## How crystals that contain chromium compare in maximum atomic spin moments

For 7 crystals that contain chromium, the maximum atomic spin moments were calculated with r2SCAN in VASP, and the table gathers the results. All geometries had first been relaxed with PBE+U, a different method from the one used here. Unlike the other columns, the mean atomic mass comes straight from the formula rather than from the calculations.

| crystal | mean atomic mass (u) | max. spin moment of an atom (μB) |
|---|---|---|
| Li3CrFe4O8 (C2/m) | 27 | 3.98 |
| Mn3CrSiO7 (P6_3) | 30 | 4.41 |
| RbKCr2F8 (Pmmn) | 32 | 2.85 |
| Ba6Cr2W3O18 (R-3m) | 61 | 2.80 |
| BaCr7O12 (Im-3) | 35 | 3.01 |
| Cr2Ga2GeO8 (C2/m) | 34 | 2.86 |
| Sr3CrGaO6 (R-3c) | 44 | 2.83 |

Across the table, maximum atomic spin moments run from 2.80 μB for Ba6Cr2W3O18 to 4.41 μB for Mn3CrSiO7. In most rows, mean atomic mass and maximum atomic spin moment pull in opposite directions: a higher mean atomic mass usually comes with a smaller maximum atomic spin moment. The rule does not hold for every pair. BaCr7O12 has a higher mean atomic mass than RbKCr2F8 (35 u against 32 u), yet a larger maximum atomic spin moment (3.01 μB against 2.85 μB).